# Log entry: substitution energy and maximum atomic spin moment of antimony-doped crystals

For 13 antimony-doped crystals we now have substitution energy and maximum atomic spin moment, calculated at the PBE level in Quantum ESPRESSO 7.5. They are all in the table.

<table>
<tr><th>crystal</th><th>crystal structure</th><th>defect</th><th>substitution energy (eV)</th><th>max. spin moment of an atom (μB)</th></tr>
<tr><td>InCo3SnS2</td><td>R-3m</td><td>Sb-doped, cell of 28 atoms</td><td>0.3</td><td>0.11</td></tr>
<tr><td>S</td><td>P3_121</td><td>Sb-doped, cell of 27 atoms</td><td>0.5</td><td>0.21</td></tr>
<tr><td>ZrTiNi2O6</td><td>R3</td><td>Sb-doped, cell of 40 atoms</td><td>0.6</td><td>1.51</td></tr>
<tr><td>HfTiNi2O6</td><td>R3</td><td>Sb-doped, cell of 40 atoms</td><td>0.6</td><td>1.51</td></tr>
<tr><td>Ni2SiO4</td><td>spinel</td><td>Sb-doped, cell of 28 atoms</td><td>1.4</td><td>1.57</td></tr>
<tr><td>CrAgSeS</td><td>R3m</td><td>Sb-doped, cell of 28 atoms</td><td>1.6</td><td>2.70</td></tr>
<tr><td>HfVO4</td><td>Pmn2_1</td><td>Sb-doped, cell of 24 atoms</td><td>3.0</td><td>1.01</td></tr>
<tr><td>Si2GeN4</td><td>Cc</td><td>Sb-doped, cell of 28 atoms</td><td>3.8</td><td>0.15</td></tr>
<tr><td>LiScS2</td><td>R-3m</td><td>Sb-doped, cell of 28 atoms</td><td>4.0</td><td>0.24</td></tr>
<tr><td>CaLi3MnN3</td><td>R-3</td><td>Sb-doped, cell of 32 atoms</td><td>4.0</td><td>1.95</td></tr>
<tr><td>CaMgF4</td><td>Cmmm</td><td>Sb-doped, cell of 24 atoms</td><td>5.8</td><td>0.16</td></tr>
<tr><td>Si3Ge3N8</td><td>P31c</td><td>Sb-doped, cell of 28 atoms</td><td>6.2</td><td>0.18</td></tr>
<tr><td>HfSiO4</td><td>I4_1/amd</td><td>Sb-doped, cell of 48 atoms</td><td>7.7</td><td>0.12</td></tr>
</table>

- The substitution energy of Sb-doped HfSiO4 is highest in the table at 7.7 eV, while that of Sb-doped InCo3SnS2 is lowest at 0.3 eV.
- In this table, maximum atomic spin moment and substitution energy don't show any clear relation.
- The 3 crystals that contain nickel have a mean substitution energy of 0.9 eV. For the others the mean is 3.7 eV.

We treat the defects as neutral and give their energies for exchange of atoms with the pure elements.